**Crystals of three elements and their elastic constant C12, volume per atom and elastic constant C13**

Below you'll find 9 crystals of three elements with their elastic constant C12, volume per atom and elastic constant C13. These are calculated values. The method was MACE-MPA-0, run in MACE.

| crystal | C12 (GPa) | volume per atom (Å³) | C13 (GPa) |
|---|---|---|---|
| Hf5TaC4 (P-3m1) | 107.59 | 14.81 | 64.71 |
| Sc3In2N5 (R3m) | 98.51 | 15.27 | 81.46 |
| Al5BAs6 (P3m1) | 62.88 | 22.08 | 45.73 |
| Nb3CN2 (R32) | 243.20 | 11.19 | 203.41 |
| KAg3O2 (P-3m1) | 23.88 | 23.49 | 10.01 |
| PdPtTe2 (P-3m1) | 99.64 | 22.53 | 84.80 |
| Al2CoAg (P4mm) | 125.61 | 14.43 | 90.66 |
| CaZr2Pb2 (P4/nmm) | 52.99 | 28.76 | 38.54 |
| Sc3AlO6 (R3) | 142.51 | 11.06 | 104.32 |

CaZr2Pb2 comes out with the largest volume per atom, 28.76 Å³. At the other end is Sc3AlO6, with 11.06 Å³. Crystals with a larger volume per atom mostly have a lower elastic constant C12. It is a tendency, not a strict rule. Nb3CN2 and Sc3AlO6 go against this. Nb3CN2 has the larger volume per atom, 11.19 Å³ against 11.06 Å³. Yet its elastic constant C12 is higher, 243.20 GPa against 142.51 GPa. The volume per atom hardly differs between Nb3CN2 and Sc3AlO6 (11.19 Å³ and 11.06 Å³). The elastic constant C12 does: 243.20 GPa for Nb3CN2, 142.51 GPa for Sc3AlO6.